**Table of densities of states near the Fermi level for crystals of space group R3m**

Below are 10 crystals of space group R3m. Their densities of states near the Fermi level come from calculations with LDA in ABINIT. The crystal structures were relaxed with PBEsol before these calculations. We did not calculate the mean atomic mass. It comes directly from the formula of each crystal.

```
crystal  DOS within 0.2 eV of the Fermi level (states/eV per atom)  mean atomic mass (u)
Ti4C3                                                         0.39                  32.5
TiCrSiC                                                       0.96                  35.0
HfTiNO                                                        0.42                  64.1
HfCrNO                                                        0.43                  65.1
HfCrSiC                                                       0.60                  67.6
HfSnNO                                                        0.12                  81.8
HfTaVC2                                                       0.40                  86.9
HfVWC2                                                        0.32                  87.5
In2SbP                                                        0.06                  95.6
In2BiP                                                        0.17                 117.4
```

Crystals with a higher mean atomic mass mostly have a lower density of states near the Fermi level. This is a trend, not a strict rule. HfCrSiC and Ti4C3 go against this trend. The mean atomic mass of HfCrSiC is higher (67.6 u against 32.5 u). But its density of states near the Fermi level is higher (0.60 states/eV per atom against 0.39 states/eV per atom). HfVWC2 and HfSnNO do not follow the trend either. The density of states near the Fermi level of HfVWC2 (0.32 states/eV per atom) is higher than the density of states near the Fermi level of HfSnNO (0.12 states/eV per atom). This is even though the mean atomic mass of HfVWC2 (87.5 u) is higher than that of HfSnNO (81.8 u). TiCrSiC has the highest density of states near the Fermi level in the table, at 0.96 states/eV per atom. In2SbP has the lowest density of states near the Fermi level, at 0.06 states/eV per atom.